Below are 14 point defects in crystals that contain niobium. Their maximum shift of a host atom, outward shift of the neighbours and defect formation energy come from calculations with PET-OMat-S in UPET.

| crystal | crystal structure | defect | max. shift of a host atom (Å) | mean outward shift of neighbours (Å) | defect formation energy (eV) |
|---|---|---|---|---|---|
| Ta3Nb | Fm-3m | Ta vacancy (next to 8 Ta), cell of 31 atoms | 0.098 | -0.1 | 2.75 |
| Nb6BiSb | Pm-3 | Nb-on-Bi antisite, cell of 32 atoms | 0.058 | -0.1 | -0.08 |
| TaNbCo4 | F-43m | Co vacancy, cell of 23 atoms | 0.062 | -0.1 | 1.88 |
| Nb3Au | Pm-3n | Au vacancy, cell of 31 atoms | 0.042 | 0.0 | 3.43 |
| TaNb2Ru9 | P4/mmm | Ru vacancy (site 3 of 4), cell of 23 atoms | 0.083 | 0.0 | 2.16 |
| Nb3Rh | Pm-3n | Rh-on-Nb antisite, cell of 32 atoms | 0.033 | 0.0 | -0.43 |
| Ta2NbRu3 | P4/mmm | Ta-on-Nb antisite, cell of 24 atoms | 0.014 | 0.0 | -0.10 |
| TaNbAl6 | C2/m | Nb-on-Al antisite (next to 8 Al, 1 Nb and 3 Ta), cell of 24 atoms | 0.062 | 0.0 | 1.27 |
| TaNb3AsP3 | Cm | P-on-Nb antisite (site 1 of 3), cell of 24 atoms | 0.121 | 0.0 | 3.24 |
| Nb4CN3 | P-3m1 | C vacancy, cell of 31 atoms | 0.037 | 0.0 | 1.03 |
| NbMoCN | P3m1 | Nb-on-Mo antisite, cell of 36 atoms | 0.044 | 0.0 | -0.65 |
| Zr2NbMoC4 | C2/m | Zr-on-Nb antisite, cell of 32 atoms | 0.039 | 0.0 | -0.56 |
| Nb2AsP | Imm2 | As-on-Nb antisite (next to 2 As and 4 P), cell of 36 atoms | 0.115 | 0.1 | 3.11 |
| Li2TaNbO6 | R3 | Li vacancy (site 2 of 2), cell of 39 atoms | 0.208 | 0.1 | 4.17 |

In the table, the defect formation energy ranges from -0.65 eV for the Nb-on-Mo antisite in NbMoCN to 4.17 eV for the Li vacancy in Li2TaNbO6. So the Li vacancy in Li2TaNbO6 has the highest defect formation energy and the Nb-on-Mo antisite in NbMoCN the lowest defect formation energy. The maximum shift of a host atom and the defect formation energy tend to rise together. A crystal with a larger maximum shift of a host atom usually has a higher defect formation energy too. The trend does not hold for the Ru vacancy in TaNb2Ru9 and the Au vacancy in Nb3Au. The Ru vacancy in TaNb2Ru9 has a maximum shift of a host atom of 0.083 Å and the Au vacancy in Nb3Au one of 0.042 Å. Still, the defect formation energy of the Ru vacancy in TaNb2Ru9 is lower: 2.16 eV against 3.43 eV. The defects are neutral. Their energies are for atoms exchanged with the pure elements.